Films with (110) faces: calculated minimum direct gap, electron affinity, mean nearest-neighbour distance and surface energy

Using CP2K 2026.2 with PBE+D3(BJ), we obtained the minimum direct gap, electron affinity, mean nearest-neighbour distance and surface energy of 12 films with (110) faces, listed below.

```
crystal        crystal structure    film  minimum direct gap (eV)  electron affinity (eV)  mean nearest-neighbour distance (Å)  surface energy (J/m²)
RbKIBr(110)               P4/mmm  10.6 Å                    4.093                     1.6                                 3.45                   0.18
Hg2TeSe(110)              Pmc2_1  11.6 Å                    0.395                     4.7                                 2.69                   0.24
CuI(110)             zinc blende  10.6 Å                    1.553                     3.1                                 2.59                   0.30
ZnCdTe2(110)               I-42d  11.1 Å                    1.586                     3.6                                 2.67                   0.41
KF(110)                rock salt   7.5 Å                    4.622                     0.9                                 2.57                   0.56
LiCl(110)              rock salt   7.2 Å                    5.117                     1.7                                 2.38                   0.57
InAs(110)            zinc blende  12.9 Å                    0.531                     4.3                                 2.65                   0.65
LiGaO2(110)               P4/mmm   4.2 Å                    1.596                     4.7                                 1.98                   0.69
InP(110)             zinc blende  10.5 Å                    1.091                     4.2                                 2.55                   0.82
AlAs(110)            zinc blende  12.2 Å                    1.681                     4.1                                 2.45                   0.98
In2Si2O7(110)               C2/m  10.3 Å                    2.244                     5.3                                 1.73                   1.04
SiO2(110)                 rutile  14.8 Å                    3.755                     4.3                                 1.75                   1.67
```

As a general tendency, the surface energy is lower in crystals whose mean nearest-neighbour distance is larger. The trend does not hold for InAs(110) and KF(110). Although InAs(110) has the larger mean nearest-neighbour distance (2.65 Å versus 2.57 Å), its surface energy of 0.65 J/m² is higher than the 0.56 J/m² of KF(110). The surface energy ranges from 0.18 J/m² for RbKIBr(110) to 1.67 J/m² for SiO2(110).